Results for films with (101) faces: density of states near the Fermi level, surface energy and mean nearest-neighbour distance

Calculations with PBE in SIESTA yield the density of states near the Fermi level, surface energy and mean nearest-neighbour distance of 6 films with (101) faces, which the table collects.

| crystal | crystal structure | film | DOS within 0.2 eV of the Fermi level (states/eV per atom) | surface energy (J/m²) | mean nearest-neighbour distance (Å) |
|---|---|---|---|---|---|
| AuPt(101) | P4/mmm | 3.7 Å | 1.45 | 1.58 | 2.74 |
| TiCu(101) | P4/nmm | 11.1 Å | 0.89 | 2.39 | 2.58 |
| La2BiO2(101) | I4/mmm | 11.6 Å | 0.12 | 0.79 | 2.55 |
| SrNi2As2(101) | I4/mmm | 11.6 Å | 0.70 | 0.84 | 2.50 |
| BaNi2P2(101) | I4/mmm | 11.3 Å | 0.71 | 0.91 | 2.43 |
| CuO(101) | P4_2/mmc | 5.0 Å | 0.71 | 0.69 | 1.87 |

As a tendency, the surface energy is higher in those crystals whose mean nearest-neighbour distance is larger. La2BiO2(101) and BaNi2P2(101) go against this tendency: La2BiO2(101) has the larger mean nearest-neighbour distance of the two (2.55 Å against 2.43 Å), yet its surface energy, 0.79 J/m², is lower than that of BaNi2P2(101), 0.91 J/m².